For 10 crystals of space group Pm that contain phosphorus, the effective hole mass, effective electron mass and mean nearest-neighbour distance were calculated with PBEsol, using VASP. The results are given in the following table. The column for mean atomic mass is obtained from the formula of each crystal and not from the calculations.

```
crystal,hole mass (mₑ),mean atomic mass (u),electron mass (mₑ),mean nearest-neighbour distance (Å)
Al5SbAsP3,0.34,42.45,0.287,2.41
Al10Sb3As2P5,0.29,46.99,0.278,2.43
NaLaZn2Cd2P4,0.27,64.14,0.265,2.58
Al4Ga2As3P3,0.23,47.09,0.332,2.39
Al2GaIn2As2P3,0.21,59.61,0.107,2.43
Al6Sb4AsP,0.20,62.90,0.162,2.53
Al3Ga3Sb2As2P2,0.18,62.12,0.149,2.44
Al2Ga2InAs3P2,0.18,59.49,0.081,2.42
Al2GaIn2As3P2,0.15,64.00,0.065,2.44
AlIn2As2P,0.09,72.91,0.040,2.50
```

Of all entries, NaLaZn2Cd2P4 has the largest mean nearest-neighbour distance (2.58 Å) and Al4Ga2As3P3 the smallest (2.39 Å). A higher mean atomic mass mostly goes together with a larger mean nearest-neighbour distance in this table. Al2Ga2InAs3P2 and Al10Sb3As2P5 do not follow the tendency. The mean atomic mass is 59.49 u for Al2Ga2InAs3P2 and 46.99 u for Al10Sb3As2P5, so higher for Al2Ga2InAs3P2, while the mean nearest-neighbour distance of Al2Ga2InAs3P2 (2.42 Å) is smaller than that of Al10Sb3As2P5 (2.43 Å).